Crystals of space group Amm2 that contain bismuth and their calculated density of states near the Fermi level, formation energy and volume per atom

Using PBEsol in VASP 6.6.1, we obtain the density of states near the Fermi level, formation energy and volume per atom of 7 crystals of space group Amm2 that contain bismuth. The table below lists the results.

```
crystal,DOS within 0.2 eV of the Fermi level (states/eV per atom),formation energy (eV/atom),volume per atom (Å³)
KNb2BiO6,0.4,-2.2299,13.15
Zn3GaNi3Bi,0.5,0.0194,14.48
TiInBi2O6,0.3,-1.7350,14.29
ScTiBi2O6,0.3,-2.2498,13.42
B4BiP3,0.0,0.0540,13.48
Co3Cu3Bi2,1.1,0.3188,14.73
ScGe2BiO6,0.5,-1.5769,14.40
```

Crystals with a larger volume per atom tend to have a higher density of states near the Fermi level as well, though the relation is not strict. Compared with KNb2BiO6, B4BiP3 has a larger volume per atom, 13.48 Å³ against 13.15 Å³, but a density of states near the Fermi level that is lower, 0.0 states/eV per atom against 0.4 states/eV per atom. The density of states near the Fermi level ranges from 0.0 states/eV per atom for B4BiP3 to 1.1 states/eV per atom for Co3Cu3Bi2.